Computed values of ionisation energy and band gap, films that contain aluminium

The table below lists 9 films that contain aluminium with their ionisation energy and band gap. All values were calculated with optB88-vdW in CP2K. Before these calculations, all structures were relaxed with PBEsol.

| crystal | crystal structure | film | ionisation energy (eV) | band gap (eV) |
|---|---|---|---|---|
| AlInSbAs(11-20) | R3m | 6.5 Å | 5.04 | 0.16 |
| Al2GaP3(11-20) | P3m1 | 5.8 Å | 5.69 | 0.50 |
| ScAlN2(11-20) | R-3m | 9.1 Å | 4.08 | 0.97 |
| Al2SbAs(11-20) | R3m | 8.4 Å | 5.31 | 0.99 |
| TaAlSeO3(001) | – | 10 Å, Se at the surface | 6.22 | 1.23 |
| AlBN2(010) | Cm | 8.2 Å | 4.99 | 2.03 |
| Al2O3(010) | Pbcn | 9.6 Å | 6.74 | 2.54 |
| Al3GaB2N6(10-10) | – | 9 Å, B at the surface | 6.50 | 3.35 |
| Al2Si2O7(001) | C2/c | 4.4 Å | 6.53 | 3.84 |

Crystals with a larger band gap mostly have a higher ionisation energy as well. An exception: AlBN2(010) has a band gap of 2.03 eV and Al2GaP3(11-20) one of 0.50 eV, so the band gap of AlBN2(010) is larger. Even so, the ionisation energy of AlBN2(010) (4.99 eV) is lower than that of Al2GaP3(11-20) (5.69 eV).

Likewise, ScAlN2(11-20) does not follow the tendency when set beside AlInSbAs(11-20). Its band gap (0.97 eV) is larger than that of AlInSbAs(11-20) (0.16 eV), while its ionisation energy (4.08 eV) is lower than that of AlInSbAs(11-20) (5.04 eV). Splitting the table helps here: the 3 crystals that contain oxygen have an average ionisation energy of 6.50 eV, the other crystals one of 5.27 eV.